Work function, surface energy and mean nearest-neighbour distance computed for films that contain carbon

This section treats 11 films that contain carbon. The table gives their work function, surface energy and mean nearest-neighbour distance, each computed with LDA in Quantum ESPRESSO.

| crystal | crystal structure | film | work function (eV) | surface energy (J/m²) | mean nearest-neighbour distance (Å) |
|---|---|---|---|---|---|
| HfC(110) | rock salt | 19.4 Å | 3.88 | 4.1 | 2.246 |
| ZrHf2C3(001) | Immm | 14.6 Å | 3.94 | 4.1 | 2.244 |
| Hf2CN(10-10) | R-3m | 5.5 Å | 4.22 | 4.0 | 2.058 |
| SiC(11-20) | R-3m | 4.6 Å | 4.52 | 2.6 | 1.630 |
| Hf3CN2(10-10) | P-3m1 | 11.0 Å | 3.99 | 3.3 | 2.144 |
| NbSiC2(10-10) | P6_3mc | 8.3 Å | 4.96 | 1.8 | 1.909 |
| TaNbC2(11-20) | R-3m | 9.4 Å | 4.21 | 3.7 | 2.142 |
| TiWCN(11-20) | P3m1 | 7.2 Å | 4.49 | 3.5 | 2.049 |
| WMoC2S2(010) | Cm | 3.7 Å | 5.45 | −0.1 | 1.877 |
| TiVCN(11-20) | R3m | 5.8 Å | 4.23 | 3.4 | 1.937 |
| Ta2Nb2BC(10-10) | P-3m1 | 8.1 Å | 3.67 | 3.5 | 2.155 |

A mean surface energy of 3.9 J/m² characterizes the 4 crystals that contain hafnium, compared with 2.6 J/m² for the others. A higher surface energy tends to go with a larger mean nearest-neighbour distance in this table. One exception concerns Hf2CN(10-10) and Ta2Nb2BC(10-10): Hf2CN(10-10) has the higher surface energy, 4.0 J/m² compared with 3.5 J/m², but its mean nearest-neighbour distance, 2.058 Å, is smaller than the 2.155 Å of Ta2Nb2BC(10-10).